Here we compare density and volume per atom for 6 crystals of two elements. The values come from calculations with MS2, run in VASP. The mean atomic mass is not a calculated result. It follows from the formula.

| crystal | mean atomic mass (u) | density (g/cm³) | volume per atom (Å³) |
|---|---|---|---|
| GaAs (wurtzite) | 72 | 5.3 | 22.6 |
| BAs (zinc blende) | 43 | 5.2 | 13.6 |
| CuO (CsCl type) | 40 | 7.6 | 8.7 |
| Mn3Sb (Cu3Au type) | 72 | 8.9 | 13.3 |
| TaS2 (CdI2 type) | 82 | 6.6 | 20.5 |
| CdTe (zinc blende) | 120 | 5.8 | 34.6 |

- As a rule, a higher mean atomic mass goes with a larger volume per atom. Some crystals may not follow it.
- Take Mn3Sb and BAs. Mn3Sb has the higher mean atomic mass, 72 u against 43 u. But its volume per atom is smaller, 13.3 Å³ against 13.6 Å³.
- Of all the crystals here, CdTe has the largest volume per atom. Its value is 34.6 Å³. The smallest volume per atom is that of CuO, 8.7 Å³.